Films with (11-20) faces that contain germanium: minimum direct gap, electron affinity, ionisation energy and surface energy relative to the bulk and H2

We calculate the minimum direct gap, electron affinity, ionisation energy and surface energy relative to the bulk and H2 of 8 films with (11-20) faces that contain germanium with PBE, running Quantum ESPRESSO, and collect the results in this table.

| crystal | crystal structure | film | minimum direct gap (eV) | electron affinity (eV) | ionisation energy (eV) | surface energy against bulk and H2 (J/m²) |
|---|---|---|---|---|---|---|
| SiGeSn2(11-20) | P3m1 | 8.6 Å, H-capped | 0.886 | 3.69 | 4.58 | 0.129 |
| Si3GeSn2(11-20) | P3m1 | 8.4 Å, H-capped | 1.129 | 3.49 | 4.57 | 0.150 |
| Si2Ge(11-20) | P3m1 | 7.9 Å, H-capped | 1.256 | 3.43 | 4.68 | 0.152 |
| Si2Ge3Sn(11-20) | P3m1 | 6.1 Å, H-capped | 1.480 | 3.40 | 4.75 | 0.175 |
| Si3Ge(11-20) | P3m1 | 7.8 Å, H-capped | 2.142 | 3.16 | 4.86 | 0.152 |
| Ge(11-20) | P6_3/mmc | 6.1 Å, H-capped | 2.125 | 3.09 | 4.97 | 0.321 |
| SiGe(11-20) | R-3m | 4.0 Å, H-capped | 2.068 | 2.98 | 5.05 | 0.180 |
| Ge3Sn(11-20) | P3m1 | 4.2 Å, H-capped | 2.668 | 2.92 | 5.33 | 0.311 |

The data show a tendency for the electron affinity to fall as the surface energy relative to the bulk and H2 rises, so crystals with a higher surface energy relative to the bulk and H2 mostly show a smaller electron affinity. Si2Ge3Sn(11-20) and Si3Ge(11-20) run against this tendency: Si2Ge3Sn(11-20) has the higher surface energy relative to the bulk and H2 (0.175 J/m² against 0.152 J/m²), yet its electron affinity is larger (3.40 eV against 3.16 eV). SiGeSn2(11-20) shows the lowest surface energy relative to the bulk and H2 (0.129 J/m²), while Ge(11-20) shows the highest (0.321 J/m²).